Listed below are 10 point defects in crystals that contain lead with their change in volume per atom, density of states near the Fermi level and distance to the site's neighbours, as computed with PBE in the unnamed plane-wave code.

```
crystal    crystal structure                      defect  change in volume (%)  DOS within 0.4 eV of the Fermi level (states/eV per atom)  mean distance to neighbours (Å)
SrGe2PbO6             P4/mmm  Na-doped, cell of 40 atoms                -0.863                                                       0.13                            2.742
CdPbTe2                 R-3m                      25% Al                -1.801                                                       0.20                            2.974
La5Pb3              P6_3/mcm                    16.7% Cd                -1.250                                                       1.27                            3.595
GePb3C2                 P3m1                     5.56% B                -0.166                                                       0.25                            2.395
K2SiPbTe4               C2/m                    16.7% Al                 0.034                                                       0.49                            2.870
ZnPb               CsCl type  Mg-doped, cell of 32 atoms                 0.496                                                       0.47                            3.265
SiGe2Pb                  R3m  Sb-doped, cell of 28 atoms                 2.445                                                       0.21                            2.809
Ti2CdPb                 Pmmm  In-doped, cell of 32 atoms                 0.318                                                       0.91                            3.034
Si4Ge5Pb               I-4m2   C-doped, cell of 50 atoms                -2.721                                                       0.14                            2.020
Li7Pb2                  Cmmm  Cd-doped, cell of 36 atoms                -0.457                                                       0.22                            3.084
```

The density of states near the Fermi level ranges from 0.13 states/eV per atom for Na-doped SrGe2PbO6 to 1.27 states/eV per atom for La5Pb3 with 16.7% Cd. A larger distance to the site's neighbours tends to accompany a higher density of states near the Fermi level, though not in every case. Contrary to this tendency, the density of states near the Fermi level of CdPbTe2 with 25% Al (0.20 states/eV per atom) is lower than that of GePb3C2 with 5.56% B (0.25 states/eV per atom), even though the distance to the site's neighbours of CdPbTe2 with 25% Al (2.974 Å) is larger than that of GePb3C2 with 5.56% B (2.395 Å). In-doped Ti2CdPb and Cd-doped Li7Pb2 differ little in distance to the site's neighbours, 3.034 Å compared with 3.084 Å, but considerably in density of states near the Fermi level, 0.91 states/eV per atom compared with 0.22 states/eV per atom. For the 4 crystals that contain germanium, the density of states near the Fermi level averages 0.18 states/eV per atom. The remaining crystals average 0.59 states/eV per atom.